## A look at the mean nearest-neighbour distance and formation energy of crystals of space group Pmmm

Using SevenNet and SevenNet-l3i5, I worked out the mean nearest-neighbour distance and formation energy of 17 crystals of space group Pmmm. The results are gathered in the table.

```
crystal      mean nearest-neighbour distance (Å)  formation energy (eV/atom)
Cd2Sn2TeS3                                 2.834                     -0.3916
Cd2Ge2TeS3                                 2.748                     -0.2632
Ti2AlCu                                    2.705                     -0.2588
FeCoPt2                                    2.622                     -0.1490
NbCoNiIr                                   2.622                     -0.3098
FeCoNi4Pt2                                 2.545                     -0.0759
Fe2CoCu                                    2.499                      0.0330
Fe3Ni8Pt                                   2.490                     -0.1039
Al8Co6CuPt                                 2.479                     -0.6451
CaCuTeO                                    2.363                     -0.7517
Zr3Ti3In2C2                                2.359                     -0.6031
Zr3NbO8                                    2.207                     -2.9957
SrHfTiPbO6                                 2.166                     -2.8250
Hf3Ti5N8                                   2.162                     -1.7530
ZrHfTi2O8                                  2.007                     -3.1805
HfTi2GeO8                                  1.957                     -2.7505
Li7InO4                                    1.921                     -1.4256
```

Crystals with a higher formation energy mostly turn out to have a larger mean nearest-neighbour distance as well. Fe2CoCu and Cd2Sn2TeS3 break the pattern. With 0.0330 eV/atom, Fe2CoCu has the higher formation energy (against -0.3916 eV/atom for Cd2Sn2TeS3), while its mean nearest-neighbour distance of 2.499 Å is smaller than the 2.834 Å of Cd2Sn2TeS3. If I sort the table by mean nearest-neighbour distance, Cd2Sn2TeS3 comes out on top at 2.834 Å and Li7InO4 at the bottom at 1.921 Å.